Crystals that contain antimony: band gap and refractive index

Below are the band gap and refractive index for 9 crystals that contain antimony. I computed every value with r2SCAN in the unnamed plane-wave code.

| crystal | structure | band gap (eV) | long-wavelength refractive index |
|---|---|---|---|
| B3Sb2P | Cmc2_1 | 1.1 | 3.240 |
| Al5Sb4As | I-4 | 1.5 | 3.151 |
| Li2YSbSe4 | P2/m | 1.4 | 2.925 |
| NbSbO4 | Pnna | 2.8 | 2.349 |
| Na3SbSe2S2 | Fmm2 | 1.9 | 2.170 |
| AlSbO3 | R3m | 3.6 | 2.160 |
| Na3SbSeS3 | R3m | 2.2 | 2.132 |
| ScSbO3 | R3m | 3.9 | 2.088 |
| K2TaSbO6 | Fm-3m | 3.4 | 2.045 |

I see a tendency for the refractive index to be lower where the band gap is larger. I note Al5Sb4As as an exception. Against Li2YSbSe4, it has the larger band gap (1.5 eV against 1.4 eV), while its refractive index is higher (3.151 against 2.925). Averaged over the 4 crystals that contain oxygen, the refractive index is 2.160. For the rest it is 2.724. The refractive index of B3Sb2P, 3.240, is the highest refractive index here, while that of K2TaSbO6, 2.045, is the lowest refractive index. I should keep in mind that some of these crystals are only hypothetical. The calculations say nothing about whether they can be made.